The table below lists the minimum direct gaps of 11 crystals that contain zirconium, calculated with LAK in VASP 6.6.1. The crystal structures used here had been relaxed beforehand with PBE+D3(BJ). The mean atomic mass listed in the table follows from the formula of each crystal and does not depend on the calculations.

| crystal | structure | mean atomic mass (u) | minimum direct gap (eV) |
|---|---|---|---|
| ZrS2 | P6_3mc | 51.8 | 1.92 |
| ZrSn3S8 | P2/m | 58.7 | 1.54 |
| Zr2SeS3 | P3m1 | 59.6 | 1.46 |
| ZrTiSe2S2 | P3m1 | 60.2 | 0.54 |
| ZrSeS | R3m | 67.4 | 1.38 |
| ZrSnSe2S2 | P-3m1 | 72.0 | 1.29 |
| ZrHf2SeS5 | P3m1 | 76.4 | 1.46 |
| ZrSe2 | CdI2 type | 83.1 | 1.32 |
| ZrPtSe2S2 | P-3m1 | 84.7 | 1.20 |
| ZrSn4Se10 | P-3m1 | 90.4 | 1.27 |
| ZrPtSe4 | P2/m | 100.4 | 0.71 |

In the table, ZrS2 has the largest minimum direct gap and ZrTiSe2S2 the smallest, with values of 1.92 eV and 0.54 eV respectively. The table suggests that the mean atomic mass generally runs against the minimum direct gap: crystals whose minimum direct gap is larger mostly have a mean atomic mass that is lower. ZrSe2 is one case that doesn't fit. Its minimum direct gap of 1.32 eV is larger than the 0.54 eV of ZrTiSe2S2. Its mean atomic mass of 83.1 u is higher than the 60.2 u of ZrTiSe2S2.